The table contains 9 arsenic-doped crystals. For each crystal it shows the substitution energy and density of states near the Fermi level, calculated with PBE in CP2K.

| crystal | crystal structure | defect | substitution energy (eV) | DOS within 0.4 eV of the Fermi level (states/eV per atom) |
|---|---|---|---|---|
| CoNiRuGe6 | P3m1 | As-doped, cell of 36 atoms | -0.065 | 0.48 |
| ZrTi3Si4 | Cmc2_1 | As-doped, cell of 32 atoms | 0.415 | 0.41 |
| ZrHf2TiSi4 | Pm | As-doped, cell of 32 atoms | 0.418 | 0.34 |
| WSi2C3 | P3m1 | As-doped, cell of 48 atoms | 3.033 | 0.30 |
| PtSi | Pnma | As-doped, cell of 32 atoms | 1.152 | 0.28 |
| SiSn | P3m1 | As-doped, cell of 24 atoms | 0.420 | 0.26 |
| Ta2Si3C5 | R3m | As-doped, cell of 30 atoms | 0.384 | 0.23 |
| MoSi2 | I4/mmm | As-doped, cell of 27 atoms | 1.064 | 0.17 |
| Si2GeC | Cm | As-doped, cell of 32 atoms | 0.382 | 0.14 |

For these crystals, the substitution energy and the density of states near the Fermi level are not related in any obvious way. The defects are neutral, and their energies are for atoms exchanged with the pure elements.